The following data cover 19 films that contain indium. For each, the table gives the electron affinity and surface energy, calculated with PBEsol in VASP.

```
crystal            crystal structure    film  electron affinity (eV)  surface energy (J/m²)
Al2Ga2InP5(100)                 Imm2   5.9 Å                    5.11                  0.929
Ga2InAs2P(100)                  Imm2   6.1 Å                    4.80                  0.708
AlIn2Sb3(11-20)                 P3m1   6.8 Å                    4.64                  0.504
AlIn5As6(010)                     Cm   6.4 Å                    4.55                  0.597
InAlN2(100)                   Pmn2_1   4.9 Å                    4.47                  1.776
In2O3(0001)                     R-3c   4.8 Å                    4.44                  1.251
Ga3InN4(010)                      Cm   6.5 Å                    4.44                  1.594
In6SbAs2P3(10-10)               P31m   6.4 Å                    4.35                  0.543
InAs(110)                zinc blende  12.9 Å                    4.30                  0.547
In2SbAs(11-20)                   R3m  11.1 Å                    4.24                  0.451
GaInAsP(010)                      Cm  10.2 Å                    4.23                  0.649
InS(001)                        Pnnm   3.9 Å                    4.17                  0.194
InTlS2(11-20)                   R-3m   3.8 Å                    4.15                  0.229
GaInP2(11-20)                    R3m   8.0 Å                    4.06                  0.691
In5As4P(100)                     I-4   9.6 Å                    4.03                  0.759
ScInN2(11-20)                   R-3m   8.1 Å                    3.92                  2.262
AlIn2P3(11-20)                  P3m1   4.1 Å                    3.73                  0.613
Ga2In2SbAs3(010)                  Cm   4.2 Å                    3.71                  0.433
YInTeSe(11-20)                   R3m   6.3 Å                    3.27                  0.594
```

Among these crystals the surface energy is highest for ScInN2(11-20) and lowest for InS(001), with values of 2.262 J/m² and 0.194 J/m². Knowing the electron affinity of a crystal here tells one little about its surface energy. Averaged over the 3 crystals that contain nitrogen, the surface energy is 1.877 J/m², compared with 0.606 J/m² for the rest.